**Point defects in crystals that contain tin: maximum shift of a host atom and gap between filled and empty levels**

The maximum shift of a host atom and gap between filled and empty levels given here for 10 point defects in crystals that contain tin are computed values. They come from PBEsol calculations carried out with VASP 6.6.1.

| crystal | crystal structure | defect | max. shift of a host atom (Å) | gap between filled and empty levels (eV) |
|---|---|---|---|---|
| Sn3Se4S2 | – | Se-on-Sn antisite (next to 4 S and 2 Se), sheet, cell of 27 atoms | 0.0 | 0.94 |
| SiGe2Sn | Pmm2 | Li interstitial, cell of 33 atoms | 0.1 | 0.00 |
| SnSeS | Imma | Sn interstitial, cell of 25 atoms | 0.1 | 0.00 |
| GeSnO4 | Pnc2 | Ge vacancy, cell of 23 atoms | 0.3 | 0.02 |
| NaSnSb | P6_3mc | Cu interstitial, cell of 25 atoms | 0.3 | 0.00 |
| Ge3SnTe4 | Cm | Ge interstitial, cell of 25 atoms | 0.5 | 0.00 |
| HfGe2SnO8 | Cmm2 | O vacancy (site 2 of 4), cell of 23 atoms | 0.6 | 1.14 |
| Si4Ge3Sn3 | R3m | Sn vacancy (next to 3 Ge and 1 Si), cell of 29 atoms | 0.7 | 0.00 |
| Si14GeSn | Cm | Si vacancy (site 10 of 10), cell of 31 atoms | 1.1 | 0.00 |
| SnPb4TeSe4 | R3m | Te interstitial, cell of 31 atoms | 1.2 | 0.03 |

The maximum shift of a host atom of the Te interstitial in SnPb4TeSe4 is the largest in this set, at 1.2 Å. At the other end, the Se-on-Sn antisite in Sn3Se4S2 has a maximum shift of a host atom of 0.0 Å. Knowing the gap between filled and empty levels of a crystal in this table does not help predict its maximum shift of a host atom.